Elastic constant C13 and mean nearest-neighbour distance of crystals of space group I4/mmm from calculation

Using PET-OMat-S in UPET, we calculated the elastic constant C13 and mean nearest-neighbour distance of 8 crystals of space group I4/mmm, which the table below summarizes. The mean atomic mass is not a calculated result but follows directly from the chemical formula.

```
crystal,C13 (GPa),mean atomic mass (u),mean nearest-neighbour distance (Å)
Cu2PbS2,52,80,2.55
HfMo2Si2,148,85,2.51
ZrHf4N5,122,88,2.26
NiAgRu2,171,92,2.62
Bi2SeO2,22,106,2.54
CuSn4,37,108,3.02
LaMnBiAs,36,119,2.89
Ta3Nb2,155,146,2.87
```

No systematic trend connects the elastic constant C13 with the mean nearest-neighbour distance in the table.